# Table of elastic constant C33 and bulk modulus for crystals that contain fluorine

This table lists elastic constant C33 and bulk modulus for 8 crystals that contain fluorine. All values were calculated with PET-OMat-S in UPET.

```
crystal             C33 (GPa)  bulk modulus (GPa)
Ga2FeF9 (P-3m1)           143               103.7
CaFeSbF (P4/nmm)          118                93.1
Mn3ZnF8 (P-42m)           139                86.7
CaClF (P4/nmm)             50                49.1
Cs4Ni3HgF12 (R-3m)         84                43.1
BaClF (P4/nmm)             58                40.4
MnPtF6 (R-3)               60                21.8
Rb4CrPtF12 (R-3m)          25                15.6
```

Where the bulk modulus is higher, the elastic constant C33 is usually higher too. CaClF and MnPtF6 run against this tendency. The bulk modulus of CaClF is higher, at 49.1 GPa against 21.8 GPa. Yet its elastic constant C33 is lower, at 50 GPa against 60 GPa. The bulk modulus ranges from 15.6 GPa for Rb4CrPtF12 to 103.7 GPa for Ga2FeF9.